The following table gathers 13 crystals of space group C2, together with their formation energy and volume per atom as calculated at the PBEsol level in the unnamed plane-wave code. Keep in mind that the mean atomic mass needs no calculation at all: the formula alone determines it.

```
crystal       formation energy (eV/atom)  mean atomic mass (u)  volume per atom (Å³)
LiTaP3HO10                       -2.0120                    28                13.950
LaYSi2O7                         -3.2694                    36                13.630
TiNbN2                           -1.5591                    42                 9.913
AlGaCu2Se2O2                     -0.9267                    52                15.674
TiTaSi3Ge                        -0.5612                    64                14.434
Si3Ge5Sn2                         0.0360                    68                23.815
Mg3ZnTe2Se2                      -0.8792                    69                28.365
V2AlGaSe8                        -0.4541                    69                25.153
Mg2Ge2Sb3P                       -0.0893                    74                28.450
Zn2Sn2As3P                       -0.1580                    78                24.285
ZnCd5Se6                         -0.4870                    92                24.033
Ge5Sn2Pb3                         0.1855                   122                30.384
Au5Sn                            -0.0628                   184                17.883
```

Crystals with a higher mean atomic mass tend to have a larger volume per atom as well. You can see an exception in Au5Sn and Mg3ZnTe2Se2: Au5Sn has the higher mean atomic mass of the two, 184 u compared with 69 u, and still its volume per atom (17.883 Å³) is smaller than that of Mg3ZnTe2Se2 (28.365 Å³). For the 3 crystals in the table that contain oxygen, the volume per atom averages 14.418 Å³. The other crystals have a mean volume per atom of 22.671 Å³. As for the volume per atom, the two ends of the range are marked by Ge5Sn2Pb3 with 30.384 Å³ and by TiNbN2 with 9.913 Å³.